For 11 crystals of space group R3m, I calculated density, mean nearest-neighbour distance and formation energy with WC in SIESTA, and the table collects them.

```
crystal     density (g/cm³)  mean nearest-neighbour distance (Å)  formation energy (eV/atom)
Zn2Cd3Te5               5.7                                2.727                       -0.29
Be3Hg2SeS4              5.6                                2.239                       -0.54
ZnCdTeSe                5.6                                2.554                       -0.43
Cd3Hg2SeS4              6.0                                2.557                       -0.48
AlIn3Sb4                5.3                                2.774                       -0.07
Mg3Hg2SeS4              4.5                                2.514                       -0.96
AlIn3As4                5.1                                2.577                       -0.25
Zr2HfNb2N5              9.1                                2.230                       -1.86
Zn3Hg2SeS4              5.9                                2.417                       -0.50
Cd3Hg2Te5               6.6                                2.820                       -0.25
Cd2Hg5Te7               7.1                                2.840                       -0.20
```

In general, a higher formation energy comes with a larger mean nearest-neighbour distance in this table. Not every crystal follows the trend. For Be3Hg2SeS4 the formation energy is -0.54 eV/atom, higher than the -0.96 eV/atom of Mg3Hg2SeS4, and still its mean nearest-neighbour distance (2.239 Å) is smaller than that of Mg3Hg2SeS4 (2.514 Å).